**Point defects in crystals that contain germanium and their computed maximum shift of a host atom and outward shift of the neighbours**

For 12 point defects in crystals that contain germanium I ran Tersoff calculations in LAMMPS. The table shows the resulting maximum shift of a host atom and outward shift of the neighbours.

| crystal | crystal structure | defect | max. shift of a host atom (Å) | mean outward shift of neighbours (Å) |
|---|---|---|---|---|
| SiGe3 | Cm | Si-on-Ge antisite (site 8 of 9), cell of 36 atoms | 0.03 | -0.03 |
| SiGe2 | P3m1 | Si-on-Ge antisite (site 3 of 8), cell of 36 atoms | 0.03 | -0.03 |
| SiGe | wurtzite | Si-on-Ge antisite, cell of 48 atoms | 0.04 | -0.03 |
| SiGe5 | Cm | Si-on-Ge antisite (site 3 of 5), +1.5% biaxial strain in the (11-20) plane, cell of 24 atoms | 0.04 | -0.03 |
| Si3Ge2 | Imm2 | Ge-on-Si antisite (site 4 of 6), cell of 30 atoms | 0.04 | 0.04 |
| SiGe4 | I-4m2 | Ge vacancy (site 2 of 5), cell of 49 atoms | 0.20 | 0.15 |
| Si7Ge5 | Cm | Ge vacancy (site 4 of 5), cell of 23 atoms | 0.22 | 0.10 |
| Si5Ge3 | Amm2 | Si vacancy (next to 2 Ge and 2 Si), cell of 31 atoms | 0.23 | 0.19 |
| Si3Ge | R3m | Ge vacancy, cell of 63 atoms | 0.23 | 0.18 |
| Si2Ge | P3m1 | Si vacancy (site 4 of 8), cell of 47 atoms | 0.25 | 0.14 |
| SiGe9 | R3m | Ge vacancy (site 7 of 9), cell of 29 atoms | 0.60 | -0.17 |
| Si7Ge | Pm | Si vacancy (site 4 of 7), cell of 31 atoms | 1.15 | -0.46 |

As far as I can tell, the outward shift of the neighbours doesn't follow the maximum shift of a host atom here, in either direction. I get the largest outward shift of the neighbours for the Si vacancy in Si5Ge3, 0.19 Å, and the smallest outward shift of the neighbours for the Si vacancy in Si7Ge, -0.46 Å.